**Results for crystals of space group R3: minimum direct gaps**

We calculated the minimum direct gaps of 14 crystals of space group R3 with PBEsol, using SIESTA 5.4.2. The results are collected in the table. The crystal structures had been relaxed with PBE before these calculations. The mean atomic mass needed no calculation beyond the formula.

```
crystal     minimum direct gap (eV)  mean atomic mass (u)
CaCdSn2O6                      1.73                    49
Ga5InN6                        1.22                    46
LiTa2AgO6                      2.29                    57
Li2ZrMoO6                      2.65                    30
Al2GaInO6                      3.00                    33
Li7TaO6                        4.53                    23
AlInO3                         2.47                    38
LuAl2GaO6                      3.67                    39
ScIn3O6                        1.99                    49
ScAl5N6                        3.88                    22
Sc2AlGaO6                      4.34                    28
AlGaO3                         3.61                    29
MgZnSiGeO6                     3.41                    29
Na2TiWO6                       2.15                    37
```

Crystals with a larger minimum direct gap mostly had a lower mean atomic mass, though not in every case. LuAl2GaO6 and Li2ZrMoO6 went against the tendency. The minimum direct gap was larger for LuAl2GaO6 (3.67 eV) than for Li2ZrMoO6 (2.65 eV), while the mean atomic mass of LuAl2GaO6 (39 u) was higher than that of Li2ZrMoO6 (30 u).

The calculations did not establish that every crystal here can be made. Several are so far only on paper.